The Fermi velocity, density of states near the Fermi level and lattice parameter a of crystals of the CsCl type from calculation

We start with 13 crystals of the CsCl type. Their Fermi velocity, density of states near the Fermi level and lattice parameter a were calculated with r2SCAN in VASP, and the table shows the results. Unlike the other columns, the mean atomic mass needs no calculation of this kind, since it is fixed by the formula.

| crystal | mean Fermi velocity (×10⁵ m/s) | DOS within 0.2 eV of the Fermi level (states/eV per atom) | a (Å) | mean atomic mass (u) |
|---|---|---|---|---|
| MgZn | 13.23 | 0.30 | 3.2577 | 44.84 |
| CoMo | 5.07 | 0.77 | 2.9981 | 77.44 |
| MnRh | 4.00 | 0.83 | 3.0246 | 78.92 |
| InCu | 10.88 | 0.38 | 3.2410 | 89.18 |
| InGe | 12.74 | 0.48 | 3.5476 | 93.72 |
| GaSb | 12.70 | 0.52 | 3.5853 | 95.74 |
| LiHg | 12.51 | 0.29 | 3.2902 | 103.77 |
| LiBi | 14.98 | 0.33 | 3.5966 | 107.96 |
| CoPt | 4.39 | 0.77 | 3.0248 | 127.01 |
| CuIr | 3.18 | 1.74 | 2.9533 | 127.88 |
| GaBi | 12.32 | 0.55 | 3.6956 | 139.35 |
| IrMo | 4.23 | 1.82 | 3.1293 | 144.09 |
| PtMo | 4.26 | 1.57 | 3.1603 | 145.52 |

Of all the crystals in the table, GaBi has the largest lattice parameter a, at 3.6956 Å, and CuIr the smallest lattice parameter a, at 2.9533 Å. As a rule, though not without exceptions, the crystals whose lattice parameter a is larger also have a higher Fermi velocity. One exception is worth pointing out: GaBi has a larger lattice parameter a than MgZn (3.6956 Å against 3.2577 Å), but its Fermi velocity is lower, 12.32 ×10⁵ m/s compared with 13.23 ×10⁵ m/s.